In the table, 8 crystals that contain sulfur are listed together with their band gaps, obtained from PBEsol+U calculations performed in Quantum ESPRESSO. These calculations start from structures relaxed with a different method, r2SCAN. The mean atomic mass in the table is not a calculated result but follows from the chemical formula.

```
crystal,structure,band gap (eV),mean atomic mass (u)
Mg5SeS4,I-4m2,2.9,32.87
TaCu3S4,P-43m,2.2,62.48
Zn5SeS4,I-4m2,1.9,53.41
TaCu3Se2S2,Cmm2,1.9,74.21
Zn5Se2S3,R3m,1.5,58.10
BaCu2S2,I4/mmm,0.7,65.71
Hg5Se2S3,R3m,0.0,125.71
Hg5SeS4,I-4m2,0.0,121.02
```

The band gaps roughly run against the mean atomic masses, with the smaller band gaps found mostly among the crystals of higher mean atomic mass. A counterexample is TaCu3S4, whose mean atomic mass (62.48 u) is higher than that of Zn5SeS4 (53.41 u) but whose band gap (2.2 eV) is larger than the value for Zn5SeS4 (1.9 eV).